# Volume per atom and band gap of crystals of three elements: calculated values

This exercise uses calculated data for 17 crystals of three elements. The table gives volume per atom and band gap, obtained with PBE+D3 in SIESTA.

| crystal | structure | volume per atom (Å³) | band gap (eV) |
|---|---|---|---|
| Rb4ClF3 | Pm-3m | 27.605 | 5.02 |
| KLi3Br4 | Pm-3m | 25.261 | 4.30 |
| LiH2N | Fddd | 7.581 | 3.39 |
| KMgH3 | cubic perovskite | 12.967 | 2.41 |
| Ba3Se2S | P-6m2 | 34.699 | 2.33 |
| Mg3ZnTe4 | P-43m | 32.593 | 2.04 |
| MgZnO2 | R3m | 12.220 | 1.75 |
| ZnCd3S4 | P-43m | 23.388 | 1.49 |
| Cd2SiO4 | Pbam | 11.066 | 0.97 |
| Zn2HgS3 | P6_3mc | 21.111 | 0.93 |
| Ga4As3P | P-43m | 22.880 | 0.64 |
| Al2SbAs | P3m1 | 26.712 | 0.58 |
| Cd2TeSe | P-4m2 | 31.769 | 0.58 |
| ZnGa2Te4 | I-42m | 30.128 | 0.52 |
| Ga3AlAs4 | P3m1 | 23.723 | 0.51 |
| Mg2AsCl | R3m | 25.961 | 0.00 |
| In2SbAs | P3m1 | 32.643 | 0.00 |

For Mg3ZnTe4 and In2SbAs, the volume per atom is almost the same, at 32.593 Å³ and 32.643 Å³. The band gap is clearly different. It is 2.04 eV for Mg3ZnTe4 and 0.00 eV for In2SbAs. Now we compare the volume per atom with the band gap. In this table, no clear relation between them can be seen. The mean band gap depends on the group. It is 0.35 eV for the 5 crystals that contain arsenic. It is 2.14 eV for those that do not.

Band gaps calculated with PBE+D3 are usually smaller than measured ones.